### A comparison of maximum zone-centre phonon frequency without LO shift, elastic constant C33 and Poisson's ratio among crystals that contain aluminium

The maximum zone-centre phonon frequency without LO shift, elastic constant C33 and Poisson's ratio shown below for 16 crystals that contain aluminium were calculated with PBE, with every run done in VASP.

| crystal | structure | max. phonon at Γ, no LO shift (cm⁻¹) | C33 (GPa) | Poisson's ratio |
|---|---|---|---|---|
| MnAlNiPd | P4mm | 300.51 | 155.2 | 0.38 |
| YAl2InN4 | P3m1 | 779.49 | 271.1 | 0.35 |
| AlInCu2O4 | P-3m1 | 718.75 | 407.2 | 0.35 |
| Al2GaAs2N | P3m1 | 542.22 | 181.6 | 0.33 |
| Al2CuRh | P4/mmm | 352.99 | 185.1 | 0.31 |
| AlGaIn2O6 | P-6m2 | 694.31 | 274.5 | 0.30 |
| AlCuO2 | R-3m | 730.64 | 528.2 | 0.30 |
| ZnAl3FeNi3 | P4mm | 368.83 | 215.0 | 0.29 |
| Al3RhIr2 | P4/mmm | 413.66 | 329.1 | 0.29 |
| ScAl2GaO6 | R3 | 675.31 | 325.4 | 0.29 |
| AlIn2As2P | P3m1 | 348.20 | 116.0 | 0.27 |
| Al2GaInN4 | P-4m2 | 738.60 | 236.8 | 0.27 |
| Al5As2P3 | R3m | 445.72 | 152.2 | 0.26 |
| Al4As3P | R3m | 423.73 | 142.4 | 0.25 |
| LiAlTe2 | R-3m | 329.25 | 55.6 | 0.22 |
| Sc2AlN3 | P-3m1 | 684.85 | 463.2 | 0.22 |

There is a general trend for the elastic constant C33 and the maximum zone-centre phonon frequency without LO shift to rise together, although it does not hold for every crystal. The trend has exceptions. Sc2AlN3 has a higher elastic constant C33 than YAl2InN4 (463.2 GPa against 271.1 GPa), yet its maximum zone-centre phonon frequency without LO shift, 684.85 cm⁻¹, is lower than that of YAl2InN4, 779.49 cm⁻¹.